This table gives formation energy and mean nearest-neighbour distance for 9 crystals of three elements. None of these values are measured. They come from MS1 calculations carried out in VASP. The mean atomic mass in the table is not a result of the calculations. It follows directly from the formula.

```
crystal,formation energy (eV/atom),mean atomic mass (u),mean nearest-neighbour distance (Å)
Al2CoIr (Heusler),-0.87,76,2.53
Ti2AlMo (P4/mmm),-0.35,55,2.73
Ca3SnO (Pm-3m),-1.66,51,2.63
TaNb3Rh12 (Im-3m),-0.62,106,2.72
TiCo2Si2 (I4/mmm),-0.55,44,2.32
VCo2Si2 (I4/mmm),-0.26,45,2.30
Al3Cu2Ru (P4/mmm),-0.51,52,2.56
PdCN2 (P6_3/mmc),0.53,37,1.48
TaRh6Mo (P-6m2),-0.46,112,2.69
```

The mean atomic mass and the mean nearest-neighbour distance tend to go together in this table: a higher mean atomic mass usually comes with a larger mean nearest-neighbour distance. Compare Al2CoIr with Ca3SnO. Although Al2CoIr has the higher mean atomic mass (76 u versus 51 u), its mean nearest-neighbour distance of 2.53 Å is smaller than the 2.63 Å of Ca3SnO. Of all the crystals listed, Ti2AlMo has the largest mean nearest-neighbour distance, at 2.73 Å. The smallest value belongs to PdCN2, at 1.48 Å.